# Shear modulus, volume per atom and longitudinal speed of sound for crystals of three elements: calculated values

We computed shear modulus, volume per atom and longitudinal speed of sound with MACE-MPA-0+D3(BJ) in MACE 0.3.16 for 11 crystals of three elements, and the table gives the results.

```
crystal           shear modulus (GPa)  volume per atom (Å³)  longitudinal speed of sound (km/s)
SiGe3C4 (P-43m)                   117                11.680                                 8.0
Sc3GaN4 (Cmmm)                    137                10.777                                 8.9
Al3InO6 (R3)                      115                 9.519                                 8.5
Ca3MgSi2 (Pn-3m)                   23                27.121                                 6.0
HfTeO4 (Cmmm)                      60                13.471                                 5.9
GaAlN2 (Pmn2_1)                   108                10.938                                 8.3
Na2GeS3 (Cmc2_1)                   11                24.407                                 4.5
In5AsP4 (I-4m2)                    27                26.457                                 4.7
Al2InAs3 (C222)                    29                24.490                                 5.1
NaAgO (P4/mmm)                     33                15.447                                 4.2
AlGa4Sb5 (I-4m2)                   26                28.735                                 4.1
```

If you compare crystals two at a time, the one with the higher shear modulus mostly has the smaller volume per atom. The tendency does not hold for In5AsP4 compared with Na2GeS3. Although the shear modulus of In5AsP4 is higher, at 27 GPa against 11 GPa, its volume per atom of 26.457 Å³ is larger than the 24.407 Å³ of Na2GeS3. The largest volume per atom in the table belongs to AlGa4Sb5 (28.735 Å³), the smallest to Al3InO6 (9.519 Å³). A mean volume per atom of 12.812 Å³ holds for the 3 crystals that contain oxygen, while the rest average 20.576 Å³.